Table of density of states near the Fermi level, density and lattice parameter a for crystals of the Cu3Au type

This table holds calculated density of states near the Fermi level, density and lattice parameter a for 11 crystals of the Cu3Au type. I ran the calculations in SIESTA 5.4.2 at the vdW-DF-cx level. The mean atomic mass is listed for reference and follows from the formula alone.

| crystal | DOS within 0.2 eV of the Fermi level (states/eV per atom) | density (g/cm³) | a (Å) | mean atomic mass (u) |
|---|---|---|---|---|
| YPt3 | 0.66 | 16.526 | 4.076 | 169 |
| CoPt3 | 1.44 | 18.784 | 3.847 | 161 |
| FeIr3 | 1.41 | 19.358 | 3.786 | 158 |
| Cu3Au | 0.28 | 12.334 | 3.737 | 97 |
| FePd3 | 0.85 | 11.058 | 3.833 | 94 |
| Cu3Pd | 0.36 | 10.031 | 3.664 | 74 |
| Fe3Pd | 1.10 | 9.170 | 3.674 | 68 |
| NiCu3 | 0.54 | 9.351 | 3.538 | 62 |
| FeNi3 | 0.75 | 8.986 | 3.500 | 58 |
| YAl3 | 0.32 | 3.689 | 4.244 | 42 |
| ScAl3 | 0.32 | 3.034 | 4.100 | 31 |

No crystal here has a lattice parameter a above that of YAl3 (4.244 Å) or below that of FeNi3 (3.500 Å). I see no clear relation between the lattice parameter a and the density of states near the Fermi level in this table.